## Crystals of space group P-3m1: densities of states near the Fermi level

The densities of states near the Fermi level of 17 crystals of space group P-3m1 were calculated with LAK, using VASP, and are collected in the table. Before these calculations, the structures were relaxed with PBEsol. The mean atomic mass is fixed by the formula and is not an output of the calculations.

```
crystal    DOS within 0.2 eV of the Fermi level (states/eV per atom)  mean atomic mass (u)
LuScMn2O6                                                       0.05                  42.6
Al3Pd2                                                          0.20                  58.8
MnFeTe2                                                         0.26                  91.5
Zr5VC4                                                          0.28                  55.5
Hf5VC4                                                          0.28                  99.1
Zr2HfN3                                                         0.29                  67.2
Li2Mg3Au                                                        0.31                  47.3
Hf5MoC4                                                         0.34                 103.6
HfTi2N3                                                         0.35                  52.7
Mg3Pd2                                                          0.36                  57.2
Mn3Zn2Au                                                        0.37                  82.1
MnFe3Co2                                                        0.55                  56.7
NiPbS2                                                          0.60                  82.5
TaNb2P3                                                         0.65                  76.6
CoNiS2                                                          0.66                  45.4
NiSnS2                                                          0.68                  60.4
CrFeTe2                                                         1.16                  90.8
```

Of all the entries, CrFeTe2 has the highest density of states near the Fermi level, at 1.16 states/eV per atom. The lowest is that of LuScMn2O6, at 0.05 states/eV per atom. The density of states near the Fermi level and the mean atomic mass appear unrelated for these crystals. Crystals that contain iron (3 of them) have an average density of states near the Fermi level of 0.66 states/eV per atom, and the others one of 0.39 states/eV per atom.